We calculated the change in volume per atom, distance to the site's neighbours and maximum gap near the Fermi level of 9 point defects in crystals that contain cadmium with PBEsol, using the unnamed code, and collected the results in the table below.

| crystal | crystal structure | defect | change in volume (%) | mean distance to neighbours (Å) | max. gap near the Fermi level (eV) |
|---|---|---|---|---|---|
| CdAs2 | I4_122 | Sc-doped, cell of 24 atoms | -0.18 | 2.69 | 0.28 |
| CdTe | wurtzite | 5.56% Ge | -1.27 | 2.61 | 0.44 |
| Mg3Zn2CdO6 | P31m | Cu-doped, cell of 36 atoms | -0.13 | 1.97 | 0.44 |
| Zn2CdHgSe2S2 | Pm | Bi-doped, cell of 32 atoms | 1.30 | 2.76 | 0.77 |
| ZnCd3SeS3 | Ima2 | Al-doped, cell of 32 atoms | 1.17 | 2.33 | 0.89 |
| CdSnO3 | Pnma | 12.5% Bi | 2.01 | 2.18 | 0.93 |
| Zn2CdS3 | I-4m2 | Cl-doped, cell of 30 atoms | 2.13 | 2.62 | 1.45 |
| MgCdSeS | Pmm2 | Br-doped, cell of 32 atoms | 1.78 | 2.81 | 1.47 |
| CdF2 | I4/mmm | 2.5% O, −1.2% biaxial strain in the (001) plane | 0.08 | 2.28 | 2.08 |

- On the whole, the maximum gap near the Fermi level goes up with the change in volume per atom: where the change in volume per atom is larger, the maximum gap near the Fermi level is mostly larger too.
- One exception is CdSnO3 with 12.5% Bi compared with CdF2 with 2.5% O: CdSnO3 with 12.5% Bi has the larger change in volume per atom of the two (2.01 % against 0.08 %), yet its maximum gap near the Fermi level is smaller (0.93 eV against 2.08 eV).
- The maximum gap near the Fermi level is largest for CdF2 with 2.5% O (2.08 eV) and smallest for Sc-doped CdAs2 (0.28 eV).